### Surface energy and work function of films that contain tellurium

Calculated surface energy and work function are tabulated for 15 films that contain tellurium. Calculations were done with r2SCAN in GPAW.

\begin{tabular}{lrrrr}
\hline
crystal & crystal structure & film & surface energy (J/m²) & work function (eV) \\
\hline
Cd2TeSe(100) & P4/nmm & 6.2 Å & 0.6 & 4.918 \\
GaInTe2(11-20) & R-3m & 8.5 Å & 0.2 & 4.737 \\
Ga2Te5(100) & I4/m & 3.9 Å & 0.4 & 5.777 \\
SnPb2Te2Se(11-20) & P-3m1 & 6.6 Å & 0.5 & 4.297 \\
GeSnSb2Te5(010) & Cm & 9.3 Å & 0.2 & 4.761 \\
Sn3TeSe2(100) & Immm & 6.5 Å & 0.4 & 4.347 \\
NiTeSe(11-20) & P3m1 & 5.6 Å & 0.7 & 4.834 \\
SnPbTeS(100) & Pmmn & 6.5 Å & 0.5 & 4.071 \\
Zr5Te4(110) & I4/m & 22.8 Å & 0.5 & 3.574 \\
RhTe2(001) & Pa-3 & 9.6 Å & 0.4 & 4.538 \\
PbTe(010) & NiAs type & 3.9 Å & 0.4 & 4.483 \\
Cu2GeTeS2(100) & Imm2 & 5.9 Å & 0.4 & 5.397 \\
PdTe(11-20) & NiAs type & 6.2 Å & 0.5 & 4.757 \\
PtTe(10-10) & NiAs type & 14.6 Å & 0.4 & 4.807 \\
Sn2TeSe(11-20) & R-3m & 6.5 Å & 0.5 & 4.379 \\
\hline
\end{tabular}

- At 5.777 eV, the work function of Ga2Te5(100) is the largest in the table. The smallest is that of Zr5Te4(110), at 3.574 eV.
- Knowing the work function of a crystal here says little about its surface energy.
- With almost equal work function, 4.761 eV for GeSnSb2Te5(010) and 4.834 eV for NiTeSe(11-20), the two still differ clearly in surface energy (0.2 J/m² and 0.7 J/m²).